Calculations with LDA in Quantum ESPRESSO 7.5 provide the maximum gap near the Fermi level and maximum atomic spin moment of the 8 point defects in crystals that contain oxygen shown in the table below. The structures used here are those obtained from a previous relaxation with PBE.

| crystal | crystal structure | defect | max. gap near the Fermi level (eV) | max. spin moment of an atom (μB) |
|---|---|---|---|---|
| Ba2SrSn3O9 | P-3m1 | Sn vacancy (site 1 of 2), cell of 29 atoms | 0.87 | 0.568 |
| MgTa2O6 | P4_2/mnm | Mo-doped, cell of 36 atoms | 1.81 | 0.487 |
| Sr2MgMoO6 | I4/m | Mg-on-Mo antisite, cell of 40 atoms | 2.13 | 0.001 |
| KNbO3 | R3m | Nb vacancy, cell of 34 atoms | 2.14 | 0.682 |
| HfGeO4 | I4_1/a | Nb-doped, cell of 24 atoms | 2.93 | 0.498 |
| Y2O3 | Ia-3 | Y vacancy (site 2 of 2), cell of 39 atoms | 4.09 | 0.248 |
| Al2O3 | R-3c | N-doped, cell of 40 atoms | 4.42 | 0.540 |
| HfO2 | – | Hf vacancy, sheet, cell of 35 atoms | 4.42 | 0.405 |

A similar maximum gap near the Fermi level does not guarantee a similar maximum atomic spin moment: the Mg-on-Mo antisite in Sr2MgMoO6 and the Nb vacancy in KNbO3, at 2.13 eV and 2.14 eV, have a maximum atomic spin moment of 0.001 μB and 0.682 μB respectively. The table offers no clear connection between the maximum gap near the Fermi level of a crystal and its maximum atomic spin moment.